Below are 8 crystals that contain aluminium. For each, the mean nearest-neighbour distance, density of states near the Fermi level, formation energy and density were calculated. The calculations used vdW-DF3-opt1 in Quantum ESPRESSO 7.5.

```
crystal  structure  mean nearest-neighbour distance (Å)  DOS within 0.2 eV of the Fermi level (states/eV per atom)  formation energy (eV/atom)  density (g/cm³)
AlCu7        Fm-3m                                 2.55                                                      0.262                     -0.0931             8.40
Al7Ag        Fm-3m                                 2.85                                                      0.308                     -0.0042             3.76
AlPd7        Fm-3m                                 2.75                                                      1.339                     -0.3181            10.95
Al7Cu        Fm-3m                                 2.80                                                      0.312                     -0.0185             3.39
LaAlGa       P-6m2                                 2.78                                                      0.645                     -0.6118             5.44
LaAlGe       P-6m2                                 2.75                                                      0.217                     -0.7308             5.73
AlAs     rock salt                                 2.64                                                      0.421                     -0.2547             4.61
AlAg7        Fm-3m                                 2.87                                                      0.227                     -0.0429             9.70
```

The table shows no clear relation between the mean nearest-neighbour distance and the density of states near the Fermi level. For AlPd7, the density of states near the Fermi level is 1.339 states/eV per atom. No other crystal here reaches that. At the other end stands LaAlGe, with 0.217 states/eV per atom.